On the mean nearest-neighbour distance, energy above the bulk and band gap of sheets that contain gallium

We calculated the mean nearest-neighbour distance, energy above the bulk and band gap of 7 sheets that contain gallium with LDA, using CP2K 2026.2, and the results are given below.

\begin{tabular}{lrrrr}
\hline
crystal & form & mean nearest-neighbour distance (Å) & energy above the bulk (J/m²) & band gap (eV) \\
\hline
GaCuI4 & single layer & 2.7718 & 0.142 & 0.0 \\
Ga5InTe6 & single layer & 2.5526 & 0.156 & 1.5 \\
GaTe & 3 layers & 2.5266 & 0.152 & 0.5 \\
GaTlSeS & 4 layers & 2.5022 & 0.198 & 0.0 \\
Ga2TeSe & 4 layers & 2.4798 & 0.190 & 0.4 \\
Ga2SeS & 3 layers & 2.3780 & 0.163 & 1.3 \\
ScGaS3 & single layer & 2.3120 & 0.332 & 1.0 \\
\hline
\end{tabular}

On the whole, the mean nearest-neighbour distance fell as the energy above the bulk rose, though not in every case. This did not hold for GaTlSeS and Ga2SeS. GaTlSeS had a higher energy above the bulk (0.198 J/m², against 0.163 J/m² for Ga2SeS), and yet its mean nearest-neighbour distance was larger: 2.5022 Å against 2.3780 Å. For mean nearest-neighbour distance, the extremes were GaCuI4 at 2.7718 Å and ScGaS3 at 2.3120 Å.